# Films with (10-10) faces: surface energy and mean nearest-neighbour distance

The table below holds calculated values of surface energy and mean nearest-neighbour distance for 6 films with (10-10) faces. All of them come from PBE+D3 runs in SIESTA.

| crystal | crystal structure | film | surface energy (J/m²) | mean nearest-neighbour distance (Å) |
|---|---|---|---|---|
| CuI(10-10) | wurtzite | 3.7 Å | 0.310 | 2.574 |
| ZnTe(10-10) | wurtzite | 11.3 Å | 0.412 | 2.632 |
| Sn3N4(10-10) | P6_3/m | 7.6 Å | 1.261 | 2.061 |
| ZnO(10-10) | wurtzite | 8.4 Å | 1.351 | 1.933 |
| InN(10-10) | wurtzite | 12.3 Å | 1.430 | 2.145 |
| InCuO2(10-10) | R-3m | 5.7 Å | 1.530 | 1.894 |

In most pairs of crystals, the one with the larger mean nearest-neighbour distance has the lower surface energy. Compare ZnTe(10-10) with CuI(10-10): ZnTe(10-10) has the larger mean nearest-neighbour distance (2.632 Å versus 2.574 Å) but the higher surface energy (0.412 J/m² versus 0.310 J/m²).